Band gaps in a set of crystals that contain oxygen

Here we have calculated the band gaps for 10 crystals that contain oxygen, using PBE0@PBE as the method and GPAW 26.7.0 as the program, and collected the results in a table. For these calculations we started from crystal structures that had been relaxed with PBEsol. The mean atomic mass is listed only for comparison, since it can be found from the formula without any calculation.

| crystal | mean atomic mass (u) | band gap (eV) |
|---|---|---|
| Zn4Ga2O7 (P6_3/mmc) | 39.5 | 3.58 |
| TaAlO4 (C2/m) | 45.3 | 6.72 |
| Zr2HfO6 (Immm) | 50.8 | 6.17 |
| Si3GeO8 (P321) | 23.7 | 6.58 |
| Ba2SiO4 (Pnma) | 52.4 | 7.40 |
| CaZnCd2O4 (Amm2) | 49.3 | 2.64 |
| KYO2 (R-3m) | 40.0 | 6.57 |
| SrHf2SnO6 (Pmm2) | 65.9 | 4.62 |
| Hf2SiGeO8 (Cmmm) | 48.8 | 4.20 |
| Cs2BrClO6 (Cm) | 47.7 | 6.38 |

If we sort the table by band gap, Ba2SiO4 comes out on top with 7.40 eV, and CaZnCd2O4 sits at the bottom with 2.64 eV. The band gap and the mean atomic mass do not seem to follow each other in any clear way for the crystals listed.